### Table of density of states near the Fermi level and work function for films that contain nitrogen

The table below lists the density of states near the Fermi level and work function of 12 films that contain nitrogen, all calculated with r2SCAN+rVV10 in VASP 6.6.1. The crystal structures were relaxed beforehand with a different method, PBE.

```
crystal,crystal structure,film,DOS within 0.2 eV of the Fermi level (states/eV per atom),work function (eV)
WMoN2(100),Imm2,4.3 Å,0.660,4.3
Zr2Hf2N3(11-20),R3m,4.8 Å,0.633,3.5
Hf4CN(010),Cmmm,15.2 Å,0.561,3.6
ZrHf3N4(100),Imm2,6.3 Å,0.513,4.1
ZrNbN2(11-20),P-6m2,6.1 Å,0.489,3.9
HfTi2N3(110),I4/mmm,8.7 Å,0.464,2.4
Zr2HfCN2(001),Immm,4.9 Å,0.376,2.6
ZrTi5N6(010),C2/m,9.2 Å,0.364,3.2
Ti2CN(10-10),R-3m,3.5 Å,0.339,3.2
ZrHf2CN2(10-10),P-3m1,8.4 Å,0.315,4.0
TaW2CN2(010),Amm2,13.2 Å,0.254,4.8
B2AsN(010),C2/m,3.9 Å,0.212,5.0
```

The work function does not follow the density of states near the Fermi level in any evident way here. The largest work function in the table belongs to B2AsN(010) (5.0 eV), while HfTi2N3(110) has the smallest (2.4 eV). Averaged over the 3 crystals that contain titanium, the work function is 2.9 eV. For the remaining crystals the mean is 4.0 eV.